For 7 crystals that contain carbon, the table gives the densities of states near the Fermi level as we calculate them with PBEsol, using Quantum ESPRESSO. A relaxation with PBE provides the crystal structures for these calculations. The column of mean atomic masses needs no calculation, since the formula fixes it.

| crystal | structure | DOS within 0.2 eV of the Fermi level (states/eV per atom) | mean atomic mass (u) |
|---|---|---|---|
| Nb4ZnPbC2 | P-6m2 | 0.494 | 83.53 |
| ZrTaCN | P3m1 | 0.219 | 74.55 |
| Zr2Hf2C3N | R3m | 0.158 | 73.68 |
| WSiC2 | P6_3mc | 0.364 | 58.99 |
| ZrNb3C4 | R-3m | 0.335 | 52.25 |
| Zr2VCN2 | P3m1 | 0.416 | 45.57 |
| Ti4MoC5 | R-3m | 0.259 | 34.75 |

- Sorting by mean atomic mass leaves the density of states near the Fermi level without a clear pattern.
- Among the crystals that contain nitrogen, 3 in all, the mean density of states near the Fermi level is 0.264 states/eV per atom. For the rest it is 0.363 states/eV per atom.
- Nb4ZnPbC2 has the highest density of states near the Fermi level in the table, 0.494 states/eV per atom, and Zr2Hf2C3N has the lowest density of states near the Fermi level, 0.158 states/eV per atom.